The effective hole mass and mean nearest-neighbour distance of 6 crystals of space group I-4m2 in this table come from HSE06 calculations in the unnamed code.

```
crystal	hole mass (mₑ)	mean nearest-neighbour distance (Å)
Ga5In3Sb8	0.06	2.6970
Ga2CuPS2	0.40	2.3264
Zn3Cd2SeS4	0.43	2.4292
Zn3Hg2SeS4	0.35	2.4334
Zn3Be2SeS4	0.44	2.2525
Ga3In5Sb8	0.06	2.7204
```

3 crystals here contain selenium. Their effective hole mass averages 0.41 mₑ, against 0.17 mₑ for the others. Where the effective hole mass is larger, the mean nearest-neighbour distance is usually smaller. Zn3Cd2SeS4 does not fit this trend. Its effective hole mass is larger than that of Ga2CuPS2 (0.43 mₑ against 0.40 mₑ), yet its mean nearest-neighbour distance is larger (2.4292 Å against 2.3264 Å).